### Change in volume per atom and distance to the site's neighbours for a set of point defects in crystals that contain silicon

Here we look at 14 point defects in crystals that contain silicon. Their change in volume per atom and distance to the site's neighbours were calculated in UPET 0.3.1 with PET-OMAD-S, and the table below shows the results.

| crystal | crystal structure | defect | change in volume (%) | mean distance to neighbours (Å) |
|---|---|---|---|---|
| Si6SnC7 | R3m | 14.3% N | -0.52 | 1.894 |
| WSiGe | I4mm | 11.1% V | -0.57 | 2.630 |
| Si2Ge | P3m1 | Sb-doped, cell of 36 atoms | 1.45 | 2.596 |
| Si | Ia-3 | As-doped, cell of 32 atoms | 0.45 | 2.443 |
| ScNbSi | Fmmm | 8.33% Al | 0.68 | 2.720 |
| Ni6Pt2Si3Ge | Pm | As-doped, cell of 24 atoms | 1.90 | 2.593 |
| NiSi | Pmmn | Pt-doped, cell of 32 atoms | 2.27 | 2.551 |
| Si3GeO8 | Cmmm | 16.7% Sb | 6.53 | 1.967 |
| MoSiC2 | R3m | 25% Ta | 1.63 | 2.088 |
| HfTiMo2Si4 | Pmm2 | 12.5% Ge | 0.93 | 2.860 |
| Y5Si3 | P6_3/mcm | La-doped, cell of 32 atoms | 0.92 | 3.104 |
| Si4GeC3 | P-4m2 | B-doped, cell of 32 atoms | 1.18 | 1.946 |
| HfSiC2 | R3m | Al-doped, cell of 48 atoms | 0.53 | 2.080 |
| CoRuSi2 | P4/mmm | Ge-doped, cell of 32 atoms | 0.75 | 2.659 |

Knowing the distance to the site's neighbours of a crystal here tells you little about its change in volume per atom, since the two show no clear connection. Si3GeO8 with 16.7% Sb and B-doped Si4GeC3 have nearly equal distances to the site's neighbours, 1.967 Å and 1.946 Å, yet quite different changes in volume per atom, 6.53 % and 1.18 %.